What the table holds is the distance to the site's neighbours and change in volume per atom of 9 point defects in crystals that contain zinc, and every value comes from a SevenNet-0 calculation run in SevenNet 0.13.0.

| crystal | crystal structure | defect | mean distance to neighbours (Å) | change in volume (%) |
|---|---|---|---|---|
| Sc2ZnSnO6 | R3 | 16.7% N | 2.229 | 3.0 |
| MgZn2Cd3O6 | P3m1 | 16.7% Cu | 2.043 | -0.2 |
| Sr2ZnP2 | Ibam | S-doped, cell of 30 atoms | 2.850 | -0.1 |
| Mg3ZnF8 | C2/m | 8.33% Na | 2.223 | 2.4 |
| MgZnO2 | Cm | 25% Ni | 1.996 | -0.4 |
| ZnTe | R3m | 6.25% Cl, +2% biaxial strain in the (111) plane | 2.950 | 0.0 |
| Cu2ZnSnSe4 | I-4 | Re-doped, cell of 40 atoms | 2.404 | -1.3 |
| ZnCdHg2Te4 | Pmm2 | Ga-doped, cell of 32 atoms | 2.723 | -0.8 |
| Mg4ZnHgSe2S4 | Cm | N-doped, cell of 24 atoms | 2.058 | -3.7 |

If we look down the change in volume per atom column, Sc2ZnSnO6 with 16.7% N has the largest change in volume per atom, 3.0 %, while N-doped Mg4ZnHgSe2S4 has the smallest change in volume per atom, -3.7 %. Knowing the change in volume per atom of one of these crystals wouldn't let us guess its distance to the site's neighbours with any confidence.